Please find below the formation energy, volume per atom and minimum direct gap of 7 crystals of space group Fddd, which I calculated with r2SCAN in the unnamed plane-wave code.

\begin{tabular}{lrrr}
\hline
crystal & formation energy (eV/atom) & volume per atom (Å³) & minimum direct gap (eV) \\
\hline
SrN6 & -0.23 & 14.90 & 4.2 \\
Na2SO4 & -1.97 & 12.48 & 6.0 \\
LiAuS & -0.84 & 19.06 & 1.8 \\
LiAuO & -0.99 & 12.87 & 1.0 \\
LiAuTe & -0.58 & 26.50 & 2.0 \\
Al2Ru & -0.77 & 13.74 & 1.3 \\
Ag2SeO4 & -0.54 & 14.74 & 1.1 \\
\hline
\end{tabular}

The minimum direct gap ranges from 1.0 eV for LiAuO to 6.0 eV for Na2SO4. There is no evident connection between the minimum direct gap and the volume per atom among these crystals.